For 15 films with (110) faces, I calculated density of states near the Fermi level and work function with RPBE in GPAW, and the table collects them. For the structures themselves, a prior relaxation with PBEsol was used.

| crystal | crystal structure | film | DOS within 0.2 eV of the Fermi level (states/eV per atom) | work function (eV) |
|---|---|---|---|---|
| MgZr2Hf2Zn(110) | – | 9 Å, Mg at the surface | 1.050 | 4.0 |
| CoSi2(110) | – | 11 Å, Si at the surface | 0.451 | 4.8 |
| Al2CoRu(110) | P4/mmm | 8.2 Å | 0.931 | 4.6 |
| NbC(110) | rock salt | 12.6 Å | 0.442 | 3.7 |
| Ti2In3N5(110) | – | 8 Å, Ti at the surface | 0.461 | 3.3 |
| Zr2Hf2ZnAg(110) | – | 9 Å, Ag at the surface | 1.078 | 3.9 |
| AlNi(110) | CsCl type | 8.1 Å | 0.493 | 4.6 |
| ScTaFeRu(110) | P4mm | 8.7 Å | 0.797 | 4.2 |
| HfTiN2(110) | P4/mmm | 6.6 Å | 0.417 | 2.3 |
| Fe3Sn(110) | Fm-3m | 6.3 Å | 0.931 | 4.2 |
| W3Mo2(110) | – | 11 Å, Mo at the surface | 0.781 | 4.3 |
| ZnCo2Sn(110) | P4/mmm | 6.4 Å | 1.041 | 4.4 |
| AlCo(110) | – | 8 Å, Al at the surface | 0.698 | 4.8 |
| W(110) | – | 11 Å, W at the surface | 0.686 | 4.6 |
| TiAlCo2(110) | – | 8 Å, Ti at the surface | 0.920 | 4.5 |

Of all entries, Zr2Hf2ZnAg(110) shows the highest density of states near the Fermi level, 1.078 states/eV per atom, and HfTiN2(110) the lowest, 0.417 states/eV per atom. For these crystals, knowing the density of states near the Fermi level tells you little about the work function. Splitting the table, the 3 crystals that contain zinc average 1.056 states/eV per atom in density of states near the Fermi level, and the others 0.667 states/eV per atom.